# Calculated surface energy and mean nearest-neighbour distance of films with (100) faces

The following table gives surface energy and mean nearest-neighbour distance for 11 films with (100) faces. The values were obtained with SevenNet-l3i5, as implemented in SevenNet.

```
crystal,crystal structure,film,surface energy (J/m²),mean nearest-neighbour distance (Å)
SiGeN2O(100),P2_1,19.1 Å,1.66,1.698
SiO2(100),rutile,6.4 Å,1.05,1.735
TiIrO4(100),I-4m2,5.8 Å,0.67,1.907
In5AsN4(100),Imm2,3.7 Å,0.62,2.134
InAg2BS4(100),I-4,13.9 Å,0.46,2.153
CeFeSi(100),P4/nmm,4.0 Å,1.24,2.257
Fe2CoNi(100),I4/mmm,3.6 Å,1.71,2.381
CoIrRu2(100),I4/mmm,3.7 Å,1.89,2.387
ZrNiP2(100),P4/nmm,5.4 Å,1.44,2.398
Al2Ru(100),Fddd,5.9 Å,1.94,2.459
TiW2(100),Fmmm,7.9 Å,3.79,2.625
```

The highest surface energy belongs to TiW2(100) (3.79 J/m²). The lowest belongs to InAg2BS4(100) (0.46 J/m²). The surface energy and the mean nearest-neighbour distance tend to rise together: a higher surface energy usually comes with a larger mean nearest-neighbour distance. SiGeN2O(100) and InAg2BS4(100) run against this tendency. The surface energy is 1.66 J/m² for SiGeN2O(100) and 0.46 J/m² for InAg2BS4(100), but the mean nearest-neighbour distance of SiGeN2O(100), 1.698 Å, is smaller than that of InAg2BS4(100), 2.153 Å.